Computed density of states near the Fermi level, maximum atomic spin moment and distance to the site's neighbours for point defects in crystals that contain iron

Below are 11 point defects in crystals that contain iron. The density of states near the Fermi level, maximum atomic spin moment and distance to the site's neighbours shown for them are PBE results from VASP.

```
crystal       crystal structure                      defect  DOS within 0.4 eV of the Fermi level (states/eV per atom)  max. spin moment of an atom (μB)  mean distance to neighbours (Å)
FePd                       R-3m                    12.5% Mn                                                        1.0                             3.625                            2.716
Fe3Ni4Pd2Pt3               Pmm2                    12.5% Mn                                                        1.0                             3.483                            2.690
Fe2Ni2PdPt3                Cmmm                      25% Co                                                        1.1                             3.161                            2.679
AlFeNiRu                  F-43m  Pt-doped, cell of 32 atoms                                                        0.8                             2.923                            2.572
Fe3Co5                     Pmm2                    8.33% Ru                                                        1.0                             2.718                            2.507
FeNi                       P4mm                      25% Al                                                        0.8                             2.692                            2.544
FeCo2Ni                  P4/mmm                      25% Zn                                                        0.9                             2.647                            2.534
Mg3FeB8                    Cmmm  Mn-doped, cell of 24 atoms                                                        0.3                             2.412                            2.378
Fe2P                      P-62m  As-doped, cell of 27 atoms                                                        0.9                             2.214                            2.381
SrFeNO2                  P4/mmm                       25% C                                                        0.5                             2.160                            1.793
Fe3N                     P6_322   S-doped, cell of 24 atoms                                                        0.9                             2.103                            2.145
```

Put the maximum atomic spin moment next to the distance to the site's neighbours. Where the maximum atomic spin moment is larger, the distance to the site's neighbours is mostly larger as well. Compare Fe3Co5 with 8.33% Ru with FeNi with 25% Al. The maximum atomic spin moment is 2.718 μB for Fe3Co5 with 8.33% Ru and 2.692 μB for FeNi with 25% Al. The distance to the site's neighbours is 2.507 Å for Fe3Co5 with 8.33% Ru and 2.544 Å for FeNi with 25% Al. So here the trend breaks, since the distance to the site's neighbours of Fe3Co5 with 8.33% Ru is smaller.